Table of gap between filled and empty levels and maximum atomic spin moment for a set of point defects in crystals that contain tungsten

The following table gives calculated values for 6 point defects in crystals that contain tungsten. The gap between filled and empty levels and maximum atomic spin moment were computed with PBE, and all runs were performed with SIESTA. Structural relaxation had been carried out in advance with PBEsol, and the resulting geometries were used as given.

```
crystal,crystal structure,defect,gap between filled and empty levels (eV),max. spin moment of an atom (μB)
Ba2CaWO6,I4/m,"Ca vacancy, cell of 39 atoms",0.000,0.12
Li2ZrWO6,R3,"Li vacancy (6-fold site), cell of 39 atoms",0.000,0.11
WMoO6,P4mm,8.33% N,0.000,0.59
W3MoO12,P4,"W vacancy (site 3 of 3), cell of 31 atoms",0.087,0.31
WO3,P2_1/c,4.17% N,0.215,0.63
ZnWO4,P2/c,"F interstitial, cell of 25 atoms",1.065,0.63
```

On the whole, maximum atomic spin moment and gap between filled and empty levels move in the same direction across the table, although individual crystals depart from this. This does not hold for WMoO6 with 8.33% N and the W vacancy in W3MoO12. The maximum atomic spin moment is 0.59 μB for WMoO6 with 8.33% N and 0.31 μB for the W vacancy in W3MoO12, while the gap between filled and empty levels is 0.000 eV and 0.087 eV, so the gap between filled and empty levels of WMoO6 with 8.33% N is smaller.